This table collects 16 films with (110) faces. Their mean nearest-neighbour distance, work function and maximum atomic spin moment were calculated with VASP 6.6.1 at the PBE level.

```json
[
  {"crystal": "Gd2YCu3(110)", "crystal structure": "–", "film": "7 Å, Gd at the surface", "mean nearest-neighbour distance (Å)": 2.93, "work function (eV)": 3.095, "max. spin moment of an atom (μB)": 6.851},
  {"crystal": "MnO(110)", "crystal structure": "rock salt", "film": "6.3 Å", "mean nearest-neighbour distance (Å)": 2.08, "work function (eV)": 3.436, "max. spin moment of an atom (μB)": 4.388},
  {"crystal": "Mn2CoO3(110)", "crystal structure": "–", "film": "9 Å, Co at the surface", "mean nearest-neighbour distance (Å)": 2.06, "work function (eV)": 4.108, "max. spin moment of an atom (μB)": 4.225},
  {"crystal": "MnNi(110)", "crystal structure": "P4/mmm", "film": "6.1 Å", "mean nearest-neighbour distance (Å)": 2.48, "work function (eV)": 4.512, "max. spin moment of an atom (μB)": 3.758},
  {"crystal": "MnCo2Pd(110)", "crystal structure": "P4mm", "film": "3.9 Å", "mean nearest-neighbour distance (Å)": 2.41, "work function (eV)": 4.531, "max. spin moment of an atom (μB)": 3.825},
  {"crystal": "FeNi(110)", "crystal structure": "–", "film": "9 Å, Fe at the surface", "mean nearest-neighbour distance (Å)": 2.48, "work function (eV)": 4.568, "max. spin moment of an atom (μB)": 2.982},
  {"crystal": "VMnNi4Si2(110)", "crystal structure": "–", "film": "8 Å, V at the surface", "mean nearest-neighbour distance (Å)": 2.42, "work function (eV)": 4.595, "max. spin moment of an atom (μB)": 3.324},
  {"crystal": "Ni2CuPt(110)", "crystal structure": "–", "film": "8 Å, Cu at the surface", "mean nearest-neighbour distance (Å)": 2.51, "work function (eV)": 4.643, "max. spin moment of an atom (μB)": 0.669},
  {"crystal": "CoNiCu(110)", "crystal structure": "I4mm", "film": "5.3 Å", "mean nearest-neighbour distance (Å)": 2.45, "work function (eV)": 4.673, "max. spin moment of an atom (μB)": 1.873},
  {"crystal": "MnCoPd2(110)", "crystal structure": "Pmmm", "film": "4.4 Å", "mean nearest-neighbour distance (Å)": 2.55, "work function (eV)": 4.714, "max. spin moment of an atom (μB)": 3.968},
  {"crystal": "FeRh(110)", "crystal structure": "CsCl type", "film": "12.8 Å", "mean nearest-neighbour distance (Å)": 2.57, "work function (eV)": 4.757, "max. spin moment of an atom (μB)": 3.223},
  {"crystal": "Fe(110)", "crystal structure": "–", "film": "8 Å, Fe at the surface", "mean nearest-neighbour distance (Å)": 2.45, "work function (eV)": 4.795, "max. spin moment of an atom (μB)": 2.577},
  {"crystal": "Al2CoNi(110)", "crystal structure": "P4/mmm", "film": "8.2 Å", "mean nearest-neighbour distance (Å)": 2.44, "work function (eV)": 4.795, "max. spin moment of an atom (μB)": 0.357},
  {"crystal": "FeCo2Si(110)", "crystal structure": "Heusler", "film": "7.9 Å", "mean nearest-neighbour distance (Å)": 2.38, "work function (eV)": 4.832, "max. spin moment of an atom (μB)": 2.925},
  {"crystal": "FeNi2Pt(110)", "crystal structure": "Pmmm", "film": "4.2 Å", "mean nearest-neighbour distance (Å)": 2.47, "work function (eV)": 5.099, "max. spin moment of an atom (μB)": 3.047},
  {"crystal": "NiPt(110)", "crystal structure": "–", "film": "8 Å, Pt at the surface", "mean nearest-neighbour distance (Å)": 2.59, "work function (eV)": 5.250, "max. spin moment of an atom (μB)": 0.789}
]
```

If you sort by mean nearest-neighbour distance, Gd2YCu3(110) comes out on top with 2.93 Å, while Mn2CoO3(110) sits at the bottom with 2.06 Å. Knowing the mean nearest-neighbour distance of a crystal here tells you little about its work function.